# Point defects in crystals that contain zirconium: computed maximum gap near the Fermi level, distance to the site's neighbours and change in volume per atom

Listed are 11 point defects in crystals that contain zirconium with their maximum gap near the Fermi level, distance to the site's neighbours and change in volume per atom, all calculated with r2SCAN as implemented in VASP.

| crystal | crystal structure | defect | max. gap near the Fermi level (eV) | mean distance to neighbours (Å) | change in volume (%) |
|---|---|---|---|---|---|
| ZrSe2 | P2_1/c | 25% Nb | 0.2 | 2.6971 | -1.46 |
| Zr3Ni3Sb4 | I-43d | Pt-doped, cell of 40 atoms | 0.5 | 2.7510 | 1.15 |
| BaZrS3 | Pnma | 12.5% Bi | 1.0 | 2.6830 | 1.46 |
| Zr3N4 | Fd-3m | 16.7% Al | 1.2 | 1.9883 | -3.91 |
| Zr3TiO8 | P-43m | Bi-doped, cell of 48 atoms | 1.6 | 2.1028 | 1.96 |
| BaZrO3 | I4/mcm | 16.7% N | 2.0 | 2.1938 | 2.02 |
| ZrHf3O8 | P-4m2 | 16.7% Ta | 3.8 | 1.9921 | -0.11 |
| ZrHfGe2O8 | I-4 | 12.5% Ga | 4.5 | 1.8572 | 0.50 |
| ZrGeO4 | I4_1/a | 25% Si | 4.6 | 1.6646 | -1.46 |
| ZrHfO4 | I4_1/a | Y-doped, cell of 24 atoms | 4.7 | 2.2732 | 2.60 |
| BaSrZrGeO6 | F-43m | K-doped, cell of 40 atoms | 4.8 | 2.8492 | -0.52 |

The change in volume per atom of Y-doped ZrHfO4, 2.60 %, is the largest change in volume per atom listed, while that of Zr3N4 with 16.7% Al, -3.91 %, is the smallest change in volume per atom. The distance to the site's neighbours and the change in volume per atom show no clear relation in this table. With distances to the site's neighbours of 1.9883 Å and 1.9921 Å, Zr3N4 with 16.7% Al and ZrHf3O8 with 16.7% Ta are almost alike in distance to the site's neighbours, yet their changes in volume per atom differ clearly: -3.91 % against -0.11 %.